### Computed values of effective hole mass and minimum direct gap, crystals of three elements

This table holds the calculated effective hole mass and minimum direct gap of 6 crystals of three elements. The calculations were done in GPAW 26.7.0 at the SCAN level. All calculations start from structures relaxed beforehand with rev-vdW-DF2. No calculation is involved in the mean atomic mass. It is fixed by the formula.

```
crystal,hole mass (mₑ),minimum direct gap (eV),mean atomic mass (u)
GeSnSe2 (Pmc2_1),0.4,1.1,87
SnPb3O4 (I4mm),3.2,2.1,101
GeSnSe2 (P2_1/m),0.2,1.0,87
Ge2SeS (P2_1/m),0.5,1.2,64
CaSnO2 (P4mm),1.1,2.0,48
GeSnSe2 (Pmn2_1),0.2,0.9,87
```

In most cases, the crystal with the larger minimum direct gap also has the larger effective hole mass.